Calculations with LDA in FLEUR supplied the density of states near the Fermi level and net spin moment per atom shown below for 7 crystals of two elements. Structural relaxation had been carried out earlier with PBE+D3(BJ). Unlike the other columns, the mean atomic mass comes from the formula rather than from the calculations.

<table>
<tr><th>crystal</th><th>structure</th><th>DOS within 0.2 eV of the Fermi level (states/eV per atom)</th><th>mean atomic mass (u)</th><th>net moment per atom (μB)</th></tr>
<tr><td>FeSe2</td><td>P6_3/mmc</td><td>0.713</td><td>71.26</td><td>0.5</td></tr>
<tr><td>VSe2</td><td>R3m</td><td>0.940</td><td>69.63</td><td>0.1</td></tr>
<tr><td>RuS2</td><td>CdI2 type</td><td>1.262</td><td>55.06</td><td>0.0</td></tr>
<tr><td>CoS</td><td>P4/nmm</td><td>1.108</td><td>45.50</td><td>0.0</td></tr>
<tr><td>CuCl2</td><td>R-3m</td><td>1.899</td><td>44.82</td><td>0.0</td></tr>
<tr><td>VCl3</td><td>R-3</td><td>0.961</td><td>39.32</td><td>0.5</td></tr>
<tr><td>TiCl3</td><td>R-3</td><td>0.674</td><td>38.55</td><td>0.2</td></tr>
</table>

The density of states near the Fermi level and the net spin moment per atom broadly move in opposite directions: where the former is higher, the latter is usually smaller. One exception is VCl3: its density of states near the Fermi level of 0.961 states/eV per atom is higher than the 0.674 states/eV per atom of TiCl3, but its net spin moment per atom, 0.5 μB, is larger than that of TiCl3, 0.2 μB. Of the crystals listed, CuCl2 has the highest density of states near the Fermi level, at 1.899 states/eV per atom, and TiCl3 the lowest, at 0.674 states/eV per atom.